## Maximum gap near the Fermi level and maximum shift of a host atom computed for oxygen vacancies in crystals that contain oxygen

This file covers 15 oxygen vacancies in crystals that contain oxygen. Their maximum gap near the Fermi level and maximum shift of a host atom are results of calculations with r2SCAN in VASP 6.6.1, not measured values.

```
crystal    crystal structure                                               defect  max. gap near the Fermi level (eV)  max. shift of a host atom (Å)
B3BiO6                    C2            O vacancy (site 2 of 3), cell of 29 atoms                                3.31                           0.56
Zr3TiO8                I-42m            O vacancy (3-fold site), cell of 23 atoms                                2.55                           0.20
ZrHf2TiO8              P-42m            O vacancy (3-fold site), cell of 23 atoms                                2.81                           0.13
Al2SiO5                 Pnnm            O vacancy (site 2 of 4), cell of 31 atoms                                4.43                           0.31
HfO2                P4_2/nmc                          O vacancy, cell of 23 atoms                                2.98                           0.07
MgZn2CdO4                R3m  O vacancy (next to 1 Cd and 3 Mg), cell of 31 atoms                                1.47                           0.37
SiCO4                   P2_1            O vacancy (site 3 of 4), cell of 23 atoms                                6.04                           0.34
LiO                 P6_3/mmc                          O vacancy, cell of 31 atoms                                2.92                           0.17
Al2O3                    R3m            O vacancy (site 1 of 3), cell of 34 atoms                                3.95                           0.12
MgAl4CdO8              F-43m  O vacancy (next to 3 Al and 1 Mg), cell of 27 atoms                                2.36                           0.11
WO3                     Cmcm            O vacancy (next to 1 W), cell of 31 atoms                                1.53                           0.42
Ta3NbO10                  P1           O vacancy (site 1 of 10), cell of 27 atoms                                2.12                           0.22
K4Br2O                I4/mmm                          O vacancy, cell of 34 atoms                                1.16                           0.37
Mg5ZnO6                 Cmmm            O vacancy (site 4 of 4), cell of 23 atoms                                1.99                           0.28
SiO2                   I-42d                          O vacancy, cell of 23 atoms                                6.04                           0.69
```

Values of the maximum shift of a host atom lie between 0.07 Å, for the O vacancy in HfO2, and 0.69 Å, for the O vacancy in SiO2. The values of the maximum shift of a host atom and of the maximum gap near the Fermi level appear unrelated across these crystals. The mean maximum shift of a host atom is 0.45 Å for the 3 crystals that contain silicon and 0.25 Å for the rest of the table.